# Computed electron affinity, band gap and ionisation energy for a set of films with (110) faces

Listed below are the electron affinity, band gap and ionisation energy of 17 films with (110) faces, as obtained from calculations at the HSE06@PBE level with GPAW. The calculations were performed on structures that had been relaxed with PBEsol beforehand.

| crystal | crystal structure | film | electron affinity (eV) | band gap (eV) | ionisation energy (eV) |
|---|---|---|---|---|---|
| InAlSb2(110) | I-42d | 6.7 Å | 4.4 | 0.6 | 5.03 |
| Ba3Pb2S5(110) | – | 11 Å, Pb at the surface | 4.4 | 1.3 | 5.72 |
| ZnSe2(110) | Pa-3 | 8.8 Å | 3.9 | 1.8 | 5.73 |
| InP(110) | zinc blende | 4.2 Å | 3.4 | 2.4 | 5.78 |
| Cs2RbI3(110) | I4/mmm | 15.1 Å | 1.3 | 4.8 | 6.15 |
| SnO2(110) | rutile | 6.7 Å | 6.5 | 2.6 | 9.11 |
| ZnBeO2(110) | I-42d | 9.0 Å | 3.2 | 4.6 | 7.82 |
| ZrGeTe4(110) | Cmc2_1 | 11.5 Å | 3.9 | 1.1 | 4.96 |
| ZnSe(110) | zinc blende | 4.0 Å | 3.1 | 3.4 | 6.47 |
| AlAs(110) | zinc blende | 14.1 Å | 4.3 | 1.5 | 5.74 |
| SiO2(110) | rutile | 14.8 Å | 3.3 | 5.9 | 9.26 |
| SnS(110) | Pnma | 3.8 Å | 4.0 | 1.5 | 5.52 |
| CsKS(110) | half-Heusler | 5.5 Å | 1.2 | 2.6 | 3.75 |
| Si(110) | diamond | 11.5 Å, H-capped | 3.4 | 1.6 | 5.03 |
| SiGe(110) | zinc blende | 17.6 Å, H-capped | 3.3 | 1.4 | 4.73 |
| LuNbO4(110) | I4_1/amd | 5.0 Å | 3.2 | 5.5 | 8.71 |
| GaN(110) | – | 10 Å, Ga at the surface | 3.9 | 2.8 | 6.62 |

A positive relation between band gap and ionisation energy is apparent. Crystals whose band gap is larger generally have a higher ionisation energy, though not in every case. One departure from the trend concerns CsKS(110) and Ba3Pb2S5(110). With 2.6 eV against 1.3 eV, CsKS(110) has the larger band gap, but its ionisation energy (3.75 eV) is lower than that of Ba3Pb2S5(110) (5.72 eV). Another departure is seen for Cs2RbI3(110) relative to SnO2(110), where a larger band gap of 4.8 eV, against 2.6 eV, is accompanied by an ionisation energy that is lower (6.15 eV as opposed to 9.11 eV for SnO2(110)). Crystals that contain oxygen, 4 in number, show a mean band gap of 4.7 eV, while the others show 2.1 eV. The band gap ranges from 0.6 eV for InAlSb2(110) to 5.9 eV for SiO2(110).